### Calculated elastic constant C44, electronic permittivity and density of crystals of space group R-3m

For 15 crystals of space group R-3m, the elastic constant C44, electronic permittivity and density were calculated with PBEsol, using VASP 6.6.1, and the results are collected in the following table.

| crystal | C44 (GPa) | electronic relative permittivity | density (g/cm³) |
|---|---|---|---|
| GaAuS2 | 8.96 | 9.49 | 6.936 |
| LiYTe2 | 19.42 | 9.14 | 5.302 |
| YAgS2 | 6.92 | 8.35 | 5.330 |
| ScAl2InN4 | 133.31 | 7.65 | 5.549 |
| ScAl2GaN4 | 146.97 | 7.40 | 5.008 |
| SrMgSe2 | 35.04 | 6.15 | 4.524 |
| Ca2AsCl | 19.33 | 6.15 | 3.068 |
| ScAgO2 | 12.32 | 6.08 | 5.652 |
| YAuO2 | 8.61 | 5.70 | 8.162 |
| Sr2BrN | 28.42 | 5.14 | 4.680 |
| Ga3InCd2O8 | 46.70 | 4.79 | 6.655 |
| Li4BrN | 26.94 | 4.45 | 2.512 |
| RbICl2 | 7.03 | 3.48 | 3.627 |
| Ca2MgP2O8 | 7.44 | 3.23 | 3.454 |
| KLuF4 | 32.27 | 2.22 | 5.398 |

For the crystals listed here, the elastic constant C44 cannot be predicted from the electronic permittivity in any clear way. For the 3 crystals that contain scandium, the elastic constant C44 averages 97.53 GPa. The remaining crystals average 20.59 GPa.